**The volume per atom and density of crystals that contain strontium**

Using VASP 6.6.1 at the PBE level, the volume per atom and density were worked out for 12 crystals that contain strontium, as the table shows. Unlike the other columns, the mean atomic mass required no calculation beyond the formula.

| crystal | structure | volume per atom (Å³) | density (g/cm³) | mean atomic mass (u) |
|---|---|---|---|---|
| SrSnSe2 | P4/mmm | 29.7 | 5.095 | 91.1 |
| NaSr3SbO6 | R-3c | 15.0 | 5.053 | 45.8 |
| Sr4CuAgO8 | C2/m | 14.3 | 5.403 | 46.4 |
| Sr3Ca5In2Bi2 | Fmm2 | 36.9 | 4.168 | 92.6 |
| SrGePbO4 | P2_12_12_1 | 16.3 | 6.282 | 61.6 |
| Sr3CaHg2Sn2 | P-4m2 | 32.1 | 6.090 | 117.7 |
| SrAgSeF | P4/nmm | 20.7 | 5.882 | 73.4 |
| SrSi2 | P4_332 | 23.6 | 3.377 | 47.9 |
| Sr2MnRePb4 | I-4m2 | 29.4 | 8.803 | 155.6 |
| Sr2VCrO6 | P4/mmm | 11.5 | 5.396 | 37.4 |
| Sr2TaAlO6 | P4/mmm | 12.4 | 6.423 | 47.9 |
| SrSn3 | Cu3Au type | 29.1 | 6.341 | 110.9 |

Among these crystals, Sr3Ca5In2Bi2 had the largest volume per atom, at 36.9 Å³, and Sr2VCrO6 the smallest, at 11.5 Å³. Broadly, the crystals with the higher mean atomic masses were also those with the larger volumes per atom. Not every pair followed this tendency. Sr2MnRePb4 had the higher mean atomic mass (155.6 u against 92.6 u for Sr3Ca5In2Bi2), yet its volume per atom was smaller: 29.4 Å³ against 36.9 Å³. A similar departure appeared when Sr2TaAlO6 was set beside NaSr3SbO6. Although the mean atomic mass of Sr2TaAlO6 was higher, at 47.9 u to 45.8 u, its volume per atom was smaller, at 12.4 Å³ against 15.0 Å³.